Calculated formation energy, density, density of states near the Fermi level and volume per atom for crystals that contain palladium

Calculated formation energy, density, density of states near the Fermi level and volume per atom of 8 crystals that contain palladium. Method PBE, program VASP.

```
crystal            formation energy (eV/atom)  density (g/cm³)  DOS within 0.2 eV of the Fermi level (states/eV per atom)  volume per atom (Å³)
Co2NiPd (Pmmm)                          0.056            9.667                                                        1.2                  12.2
HfPdO3 (R-3)                           −1.928            8.655                                                        1.1                  12.8
Co2AuPdGe4 (Pm)                        −0.145            9.577                                                        0.4                  15.4
PdF2 (I4_1/amd)                        −1.021            5.102                                                        0.7                  15.7
GaPd5Pb (R3m)                          −0.289           11.423                                                        0.5                  16.8
PdPt3Ge4 (Pm)                          −0.481           12.102                                                        0.3                  16.8
NiPdSn2 (P2_1/m)                       −0.349            8.950                                                        0.4                  18.7
ZnNi2PdSb4 (P2/m)                      −0.242            8.127                                                        0.4                  19.8
```

Volume per atom ranges from 12.2 Å³ for Co2NiPd to 19.8 Å³ for ZnNi2PdSb4. Mostly, a crystal with a larger volume per atom has a lower density of states near the Fermi level. For GaPd5Pb the volume per atom is larger than for Co2AuPdGe4 (16.8 Å³, 15.4 Å³), but the density of states near the Fermi level is higher (0.5 states/eV per atom, 0.4 states/eV per atom).